This screening covered 11 crystals that contain gallium. Their minimum optical phonon frequency, longitudinal speed of sound and elastic constant C13 were computed with PBEsol in Quantum ESPRESSO and are collected in the table.

```
crystal             min. optical phonon at Γ (cm⁻¹)  longitudinal speed of sound (km/s)  C13 (GPa)
Li5GaTeN2 (P4/mmm)                             81.5                                 4.8      21.73
AlGaBiAs (P3m1)                                25.0                                 3.8      28.63
GaInP2 (P3m1)                                  60.0                                 5.3      37.54
AlGaBP3 (P3m1)                                 81.2                                 7.5      51.78
AlGa2As2N (I-4m2)                              71.1                                 5.5      68.26
TiGa (P4/mmm)                                 201.1                                 6.0      97.83
GaInN2 (P-4m2)                                145.6                                 6.2     130.17
GaIn2N3 (I4/mmm)                             −170.7                                 6.4     131.14
GaAl3N4 (P-4m2)                               182.8                                 9.4     155.90
ScAlGaN3 (I4mm)                               140.1                                 9.1     159.40
Ga2CoRu (P4/mmm)                              138.6                                 5.9     164.07
```

The longitudinal speed of sound ranges from 3.8 km/s for AlGaBiAs to 9.4 km/s for GaAl3N4. Crystals with a higher longitudinal speed of sound tend to have a higher elastic constant C13 as well, though not without exceptions. The trend has exceptions. AlGaBP3 has a higher longitudinal speed of sound than Ga2CoRu (7.5 km/s against 5.9 km/s), yet its elastic constant C13, 51.78 GPa, is lower than that of Ga2CoRu, 164.07 GPa.

In the phonon table, any negative frequency should be taken as an imaginary one. A structure with imaginary frequencies is not stable in the form that was computed.